### Computed lattice parameter c, volume per atom and density of crystals of space group I-42d that contain arsenic

In this experiment 6 crystals of space group I-42d that contain arsenic were calculated with PET-OMAD-S+D3(BJ) in UPET 0.3.1, and their lattice parameter c, volume per atom and density are set out below.

```
crystal   c (Å)  volume per atom (Å³)  density (g/cm³)
ZnSnAs2  11.621                24.235            5.720
BeSnAs2  11.114                21.171            5.443
ZnGeAs2  11.071                21.718            5.502
MgGeAs2  10.930                23.842            4.297
CdSiAs2  10.854                23.001            5.240
ZnSiAs2  10.824                20.729            4.873
```

The lattice parameter c ranges from 10.824 Å for ZnSiAs2 to 11.621 Å for ZnSnAs2. On the whole, the density is higher where the lattice parameter c is larger. The tendency fails for BeSnAs2 relative to ZnGeAs2: the lattice parameter c is larger for BeSnAs2 (11.114 Å, as against 11.071 Å), whereas the density is lower (5.443 g/cm³, as against 5.502 g/cm³). Each step down the group gives a higher value of lattice parameter c: ZnSiAs2 10.824 Å, ZnGeAs2 11.071 Å, ZnSnAs2 11.621 Å.